Band gap and effective electron mass of crystals that contain aluminium

In the following table, 8 crystals that contain aluminium are compared by their band gap and effective electron mass. These values come from calculations with BLYP in VASP. A separate method, PBEsol, was used to relax the crystal structures before these calculations were made. The mean atomic mass does not come from the calculations, since it is fixed by the chemical formula.

```
crystal	structure	mean atomic mass (u)	band gap (eV)	electron mass (mₑ)
AlInCdO4	R3m	45.5	1.22	0.25
Al5Ga2As7	C2	57.1	1.48	0.09
Al5AsP4	R3m	33.4	1.53	0.35
AlIn3O6	R3	46.7	1.98	0.23
Zn2Al3InO8	R-3m	32.5	3.02	0.32
Zn2Al3GaO8	R-3m	29.2	3.82	0.34
ScZn2Al3O8	R-3m	27.5	3.85	0.38
Y3AlO6	R3	39.0	4.85	0.65
```

Looking at the effective electron mass, the two ends of the range are Y3AlO6 with 0.65 mₑ and Al5Ga2As7 with 0.09 mₑ. The band gap and the effective electron mass seem to follow each other: in most cases, a crystal with a larger band gap also has a larger effective electron mass. Zn2Al3InO8 and Al5AsP4 go against this tendency. Zn2Al3InO8 has the larger band gap of the two (3.02 eV against 1.53 eV), but its effective electron mass (0.32 mₑ) is smaller than that of Al5AsP4 (0.35 mₑ).

Band gaps calculated with BLYP are usually smaller than measured ones.